Using MACE with MACE-MPA-0, we calculated the maximum shift of a host atom and outward shift of the neighbours for 8 point defects in crystals that contain silver. The table shows what came out.

\begin{tabular}{lrrrr}
\hline
crystal & crystal structure & defect & max. shift of a host atom (Å) & mean outward shift of neighbours (Å) \\
\hline
Ag3IBr2 & P-3m1 & I vacancy, cell of 23 atoms & 0.547 & 0.117 \\
NaLiAg2O2 & C2/c & Li vacancy, cell of 23 atoms & 0.463 & 0.314 \\
Al5Ag3 & Amm2 & Al-on-Ag antisite (next to 4 Ag and 8 Al), cell of 32 atoms & 0.043 & -0.011 \\
AgIrSi2 & Pmn2\_1 & Ir vacancy, cell of 31 atoms & 0.405 & -0.027 \\
Ag2GeO3 & Pmmn & O vacancy (next to 1 Ge), cell of 23 atoms & 0.801 & -0.216 \\
LiAg3O2 & Ibam & Li vacancy, cell of 23 atoms & 0.304 & 0.233 \\
LiAg2Sn & Heusler & Sn vacancy, cell of 31 atoms & 0.228 & -0.228 \\
AlAgRhRu & F-43m & Ru vacancy, cell of 31 atoms & 0.343 & -0.143 \\
\hline
\end{tabular}

The maximum shift of a host atom spans from 0.043 Å for the Al-on-Ag antisite in Al5Ag3 to 0.801 Å for the O vacancy in Ag2GeO3. In this table the maximum shift of a host atom and the outward shift of the neighbours are not related in any clear way.